For each of 8 crystals of three elements, the electronic permittivity, heat capacity at 300 K and minimum direct gap were calculated with PBEsol, using VASP, and are entered in the table.

```
crystal,structure,electronic relative permittivity,isobaric heat capacity at 300 K (J/(K·mol of atoms)),minimum direct gap (eV)
ZnSiO3,R-3,3.8,16.99,4.064
CaTiO3,R-3,4.8,19.34,3.689
Rb3NbO8,I-42m,2.8,21.20,2.987
LiMgN,half-Heusler,5.0,18.41,2.440
CuScO2,P6_3/mmc,6.0,19.69,2.345
AlGa2P3,I-4m2,9.8,21.48,1.665
Zn4Se3S,P-43m,7.1,23.50,1.397
NaRhO2,R-3m,6.8,19.73,1.367
```

Of all entries, Zn4Se3S shows the highest heat capacity at 300 K (23.50 J/(K·mol of atoms)) and ZnSiO3 the lowest (16.99 J/(K·mol of atoms)). The heat capacity at 300 K broadly runs against the minimum direct gap: a larger minimum direct gap usually comes with a lower heat capacity at 300 K. The trend fails for Rb3NbO8 and CuScO2. Although the minimum direct gap of Rb3NbO8 is larger (2.987 eV, against 2.345 eV), its heat capacity at 300 K is higher, at 21.20 J/(K·mol of atoms) against 19.69 J/(K·mol of atoms). AlGa2P3 and NaRhO2 likewise break the pattern. Although the minimum direct gap of AlGa2P3 is larger (1.665 eV against 1.367 eV), its heat capacity at 300 K is higher (21.48 J/(K·mol of atoms) against 19.73 J/(K·mol of atoms)). Mean heat capacity at 300 K: 19.39 J/(K·mol of atoms) for the 5 crystals that contain oxygen, 21.13 J/(K·mol of atoms) for the rest.